In this table, 7 crystals of two elements appear with their Fermi velocity and density of states near the Fermi level. None of the numbers were measured. All were calculated with r2SCAN+D4 in VASP.

| crystal | mean Fermi velocity (×10⁵ m/s) | DOS within 0.2 eV of the Fermi level (states/eV per atom) |
|---|---|---|
| SiC (Pmma) | 8.592 | 0.19 |
| Li3Au (Fm-3m) | 7.682 | 0.31 |
| LuS (rock salt) | 9.780 | 0.39 |
| GaS (rock salt) | 8.909 | 0.40 |
| LaCu2 (P6/mmm) | 5.706 | 0.58 |
| LaHg2 (P6/mmm) | 5.328 | 0.71 |
| Cu2O (antifluorite) | 1.089 | 1.32 |

- At the top end of the density of states near the Fermi level range stands Cu2O with 1.32 states/eV per atom. The bottom end is SiC with 0.19 states/eV per atom.
- On the whole, density of states near the Fermi level and Fermi velocity move in opposite directions: where the density of states near the Fermi level is higher, the Fermi velocity tends to be lower.
- Not every pair follows this. LuS has a higher density of states near the Fermi level than SiC, 0.39 states/eV per atom against 0.19 states/eV per atom, yet its Fermi velocity is higher: 9.780 ×10⁵ m/s against 8.592 ×10⁵ m/s.